Computed band gaps for a set of crystals that contain zirconium

Listed below are 7 crystals that contain zirconium together with their band gaps, as calculated with PBE in SIESTA 5.4.2. The crystal structures had been relaxed beforehand with PBEsol. It should be kept in mind that the mean atomic mass follows from the formula alone and is not a computed result.

| crystal | structure | band gap (eV) | mean atomic mass (u) |
|---|---|---|---|
| Ba2ZrSnO6 | Fm-3m | 4.002 | 58.06 |
| SrZrO3 | Pnma | 3.724 | 45.37 |
| Sr2ZrHfO6 | Fm-3m | 3.489 | 54.09 |
| ZrHf3O8 | Pmmm | 3.449 | 62.89 |
| Zr4SiC | Imma | 0.000 | 67.50 |
| ZrTiN2 | R-3m | 0.000 | 41.78 |
| Zr2MoN3 | Immm | 0.000 | 53.40 |

The band gap does not follow the mean atomic mass in any recognisable way across this set. Although Sr2ZrHfO6 and Zr2MoN3 share nearly the same mean atomic mass (54.09 u versus 53.40 u), they differ clearly in band gap, at 3.489 eV and 0.000 eV. The 4 crystals that contain oxygen have a mean band gap of 3.666 eV, the others one of 0.000 eV.